## The maximum atomic spin moments of crystals that contain molybdenum

The following table gives calculated maximum atomic spin moments for 6 crystals that contain molybdenum. The calculations used PBEsol as implemented in ABINIT 10.8.3. The calculations start from structures that had already been relaxed with PBE. The mean atomic mass is determined by the formula and is independent of the calculations.

| crystal | structure | max. spin moment of an atom (μB) | mean atomic mass (u) |
|---|---|---|---|
| RuMo | CsCl type | 0.002 | 99 |
| AlMo4Se8 | F-43m | 0.161 | 80 |
| AlMo4Se8 | R3m | 0.180 | 80 |
| NbCo6Mo | P-6m2 | 0.242 | 68 |
| MoO2 | P4_2/mnm | 1.374 | 43 |
| MoO2 | fluorite | 1.409 | 43 |

Of all entries, the largest maximum atomic spin moment belongs to MoO2 (fluorite) (1.409 μB) and the smallest maximum atomic spin moment to RuMo (0.002 μB). Where the mean atomic mass is higher, the maximum atomic spin moment is usually smaller.